Calculated density of states near the Fermi level, distance to the site's neighbours, change in volume per atom and substitution energy of vanadium-doped crystals

My calculations with PBE in VASP gave the density of states near the Fermi level, distance to the site's neighbours, change in volume per atom and substitution energy of the 9 vanadium-doped crystals shown in the table.

```
crystal  crystal structure                                                            defect  DOS within 0.4 eV of the Fermi level (states/eV per atom)  mean distance to neighbours (Å)  change in volume (%)  substitution energy (eV)
HfWN2                P-6m2                                         V-doped, cell of 36 atoms                                                      0.243                            2.293                  -1.5                     0.751
NbSi2               P6_422                                         V-doped, cell of 27 atoms                                                      0.344                            2.663                  -1.3                     0.448
ZrHfMo4              F-43m                                         V-doped, cell of 24 atoms                                                      0.688                            3.152                  -1.2                     1.630
TaNbWP3               P3m1                                         V-doped, cell of 24 atoms                                                      0.361                            2.470                  -1.2                     0.302
TaCuS2              P6_3mc                                         V-doped, cell of 32 atoms                                                      0.074                            2.439                  -0.9                     0.354
TaNbP2               P-6m2                                         V-doped, cell of 36 atoms                                                      0.264                            2.487                  -0.7                     0.512
TiAl                 P-3m1                                         V-doped, cell of 36 atoms                                                      0.835                            2.853                  -0.7                     0.493
TiTaAl6             P4/mmm  V-doped, +1% biaxial strain in the (001) plane, cell of 32 atoms                                                      0.314                            2.815                  -0.6                     0.560
Mo                     bcc                                         V-doped, cell of 32 atoms                                                      0.660                            2.722                  -0.5                    -0.465
```

There is a rough trend in the table. The crystals with a higher density of states near the Fermi level usually also have a larger distance to the site's neighbours. I noticed at least one case that does not fit. With 0.361 states/eV per atom, the density of states near the Fermi level of V-doped TaNbWP3 is higher than the 0.314 states/eV per atom of V-doped TiTaAl6, but the distance to the site's neighbours of V-doped TaNbWP3 is smaller, at 2.470 Å against 2.815 Å. The distance to the site's neighbours ranges from 2.293 Å for V-doped HfWN2 to 3.152 Å for V-doped ZrHfMo4. Here the defects carry no charge, and their energies assume that atoms are exchanged with the pure elements.